## Table of elastic constant C11, effective electron mass, shear modulus and bulk modulus for crystals of four elements

The table lists elastic constant C11, effective electron mass, shear modulus and bulk modulus for 6 crystals of four elements, calculated with SCAN in VASP.

| crystal | structure | C11 (GPa) | electron mass (mₑ) | shear modulus (GPa) | bulk modulus (GPa) |
|---|---|---|---|---|---|
| Al2BAsP2 | I-4m2 | 188 | 0.34 | 62.23 | 100.24 |
| Ba2ZrPbO6 | P4/mmm | 283 | 0.22 | 86.46 | 146.10 |
| Ba2TiPbO6 | Fm-3m | 289 | 0.36 | 92.78 | 156.57 |
| Ba2ZrSnO6 | P4/mmm | 317 | 0.32 | 105.18 | 166.58 |
| SrZrAl2O6 | P4/mmm | 401 | 0.64 | 152.72 | 219.77 |
| MgZrAl2O6 | P4/mmm | 441 | 0.71 | 123.90 | 221.31 |

Bulk modulus tends to be higher where effective electron mass is larger. Compare Al2BAsP2 and Ba2ZrPbO6. Al2BAsP2 has a larger effective electron mass (0.34 mₑ vs 0.22 mₑ), but its bulk modulus is lower: 100.24 GPa vs 146.10 GPa. Effective electron mass is largest for MgZrAl2O6 (0.71 mₑ) and smallest for Ba2ZrPbO6 (0.22 mₑ). Effective electron mass averages 0.56 mₑ over the 3 crystals that contain aluminium and 0.30 mₑ over the remaining ones. These calculations do not show whether all of these crystals can be made. Some exist only on paper.